## Films that contain tin: mean nearest-neighbour distance, surface energy and electron affinity

Below are 14 films that contain tin with their mean nearest-neighbour distance, surface energy and electron affinity. All values were calculated with r2SCAN using VASP 6.6.1.

| crystal | crystal structure | film | mean nearest-neighbour distance (Å) | surface energy (J/m²) | electron affinity (eV) |
|---|---|---|---|---|---|
| Sn3N4(10-10) | P6_3/m | 7.6 Å | 2.009 | 1.5 | 6.026 |
| SnSiO4(010) | Cmmm | 6.4 Å | 1.841 | 1.2 | 5.537 |
| TiSnS4(110) | Imma | 5.0 Å | 2.349 | 0.3 | 5.080 |
| ZnSnAs2(110) | I-42d | 6.2 Å | 2.488 | 0.7 | 4.855 |
| SnS2(001) | Fd-3m | 7.9 Å | 2.516 | 0.4 | 4.852 |
| Ge3Sn2C(11-20) | P3m1 | 3.9 Å | 2.226 | 0.6 | 4.195 |
| Rb2SnCl6(111) | Fm-3m | 11.7 Å | 2.682 | 0.1 | 3.963 |
| SnPb4Se3S2(11-20) | R-3m | 6.4 Å | 2.742 | 0.5 | 3.927 |
| Ge2SnTe2Se(11-20) | P3m1 | 4.2 Å | 2.703 | 0.2 | 3.914 |
| SnPb2Te2Se(100) | Imm2 | 4.4 Å | 2.883 | 0.2 | 3.477 |
| SnPb4TeS4(11-20) | R3m | 4.2 Å | 2.724 | 0.2 | 3.093 |
| ZnSn2O3(100) | C2/m | 13.3 Å | 2.066 | 0.5 | 2.942 |
| Sn2Pb3S5(010) | C2/m | 5.8 Å | 2.603 | 0.1 | 2.690 |
| BaSnS2(010) | P2_1/c | 12.5 Å | 2.693 | 0.2 | 1.722 |

On the whole, the surface energy rises with the electron affinity. Rb2SnCl6(111) and ZnSn2O3(100) run against this: Rb2SnCl6(111) has the larger electron affinity (3.963 eV against 2.942 eV), yet its surface energy is lower, 0.1 J/m² against 0.5 J/m². The largest electron affinity belongs to Sn3N4(10-10) and the smallest electron affinity to BaSnS2(010).